# Formation energy and mean nearest-neighbour distance in crystals that contain phosphorus, computed values

Calculated values only: formation energy and mean nearest-neighbour distance of 10 crystals that contain phosphorus, obtained with UPET at the PET-OMat-S level. Some of these crystals exist only on paper. Calculations like these cannot say which ones can be made.

| crystal | structure | formation energy (eV/atom) | mean nearest-neighbour distance (Å) |
|---|---|---|---|
| In2B4P3N3 | Cm | −0.068 | 1.79 |
| Ta3Nb3P2N4 | P1 | −0.773 | 2.28 |
| Ag3PS3 | R3c | −0.111 | 2.28 |
| AlGa2InP4 | Amm2 | −0.402 | 2.40 |
| Au2PbP2 | Cmcm | −0.160 | 2.43 |
| AlInP2 | Pmc2_1 | −0.423 | 2.43 |
| Ru3Mo3P2 | Pm | −0.151 | 2.45 |
| AlGaIn2As3P | Pm | −0.318 | 2.48 |
| Al2BiP | P3m1 | −0.134 | 2.50 |
| Ga2InBi2P | P3m1 | 0.034 | 2.64 |

Within this set, the mean nearest-neighbour distance cannot be read off from the formation energy. The mean nearest-neighbour distance ranges from 1.79 Å for In2B4P3N3 to 2.64 Å for Ga2InBi2P.